**Electron affinity, ionisation energy and band gap across films that contain carbon**

What follows is a table of 8 films that contain carbon. The electron affinity, ionisation energy and band gap in it were calculated at the LDA level with GPAW.

| crystal | crystal structure | film | electron affinity (eV) | ionisation energy (eV) | band gap (eV) |
|---|---|---|---|---|---|
| Ge3C(11-20) | P3m1 | 8.9 Å | 4.6 | 4.8 | 0.22 |
| SiC(10-10) | P6_3mc | 8.0 Å, H-capped | 2.5 | 5.2 | 2.68 |
| Si2GeC(100) | Pmn2_1 | 10.1 Å | 4.8 | 5.1 | 0.28 |
| Si2Ge3C(100) | Imm2 | 3.6 Å | 4.4 | 5.2 | 0.81 |
| CO2(100) | P4_12_12 | 8.0 Å | 4.1 | 8.4 | 4.33 |
| NaCNO(11-20) | R3m | 6.9 Å | 1.9 | 6.5 | 4.56 |
| HfSiC2(11-20) | P3m1 | 5.0 Å | 3.5 | 3.9 | 0.45 |
| Si2Ge5C(11-20) | P3m1 | 9.4 Å | 4.7 | 4.8 | 0.15 |

In this set, CO2(100) has the highest ionisation energy, 8.4 eV, and HfSiC2(11-20) the lowest, 3.9 eV. As a rough rule, crystals with a higher ionisation energy here also tend to have a larger band gap, though not in every case. Ge3C(11-20) and HfSiC2(11-20) go against the trend. The ionisation energy is higher for Ge3C(11-20) (4.8 eV versus 3.9 eV), but the band gap of Ge3C(11-20) (0.22 eV) is smaller than that of HfSiC2(11-20) (0.45 eV). Among the 5 crystals that contain silicon, the mean ionisation energy is 4.8 eV. The remaining crystals give 6.6 eV.